A table of films with (001) faces with ionisation energy and band gap

So we have 8 films with (001) faces. For each, the table shows the ionisation energy and band gap, calculated with r2SCAN. The code was the unnamed code. We didn't relax the structures in this step. They'd been relaxed with PBE before.

| crystal | crystal structure | film | ionisation energy (eV) | band gap (eV) |
|---|---|---|---|---|
| KSbSe2(001) | P2/c | 18.8 Å | 5.03 | 1.428 |
| PdTe2(001) | Pa-3 | 6.8 Å | 5.05 | 0.267 |
| Mg2ZnO3(001) | Immm | 18.2 Å | 4.57 | 2.023 |
| SrMgO2(001) | Pnma | 11.4 Å | 5.75 | 3.265 |
| GaInO3(001) | C2/m | 17.9 Å | 6.74 | 0.911 |
| Pb3Se2S(001) | Immm | 13.0 Å | 4.89 | 1.244 |
| GeSn(001) | Pmma | 6.3 Å, H-capped | 5.10 | 0.821 |
| CdAs(001) | Pbca | 12.3 Å | 4.68 | 0.659 |

The ionisation energy doesn't tell you much about the band gap here. They aren't related in any clear way.